Longitudinal speed of sound, minimum optical phonon frequency, Poisson's ratio and bulk modulus, calculated for crystals that contain indium

For 6 crystals that contain indium, longitudinal speed of sound, minimum optical phonon frequency, Poisson's ratio and bulk modulus were calculated with PBE in CP2K, and the table gives the results.

```
crystal     structure  longitudinal speed of sound (km/s)  min. optical phonon at Γ (cm⁻¹)  Poisson's ratio  bulk modulus (GPa)
SrLi3InTe4      P-43m                                 3.1                            44.56             0.38               28.61
In4Sb2AsP        P3m1                                 3.7                            29.46             0.29               42.96
GaIn2AsN2        Imm2                                 5.1                            80.01             0.29               94.66
InBSbP           P3m1                                 5.0                            55.98             0.24               69.19
Li2InPb        P4/mmm                                 2.8                           -30.98             0.29               30.40
AlIn3Sb2P2        R3m                                 4.1                            22.64             0.29               47.56
```

Where the longitudinal speed of sound is higher, the minimum optical phonon frequency is mostly higher too. AlIn3Sb2P2 and SrLi3InTe4 go against this tendency. The longitudinal speed of sound of AlIn3Sb2P2 is 4.1 km/s and that of SrLi3InTe4 is 3.1 km/s, but the minimum optical phonon frequency of AlIn3Sb2P2, 22.64 cm⁻¹, is lower than that of SrLi3InTe4, 44.56 cm⁻¹. The minimum optical phonon frequency is highest for GaIn2AsN2 and lowest for Li2InPb.

The table lists some phonon frequencies as negative. These are imaginary frequencies and show that this form of the structure is not stable.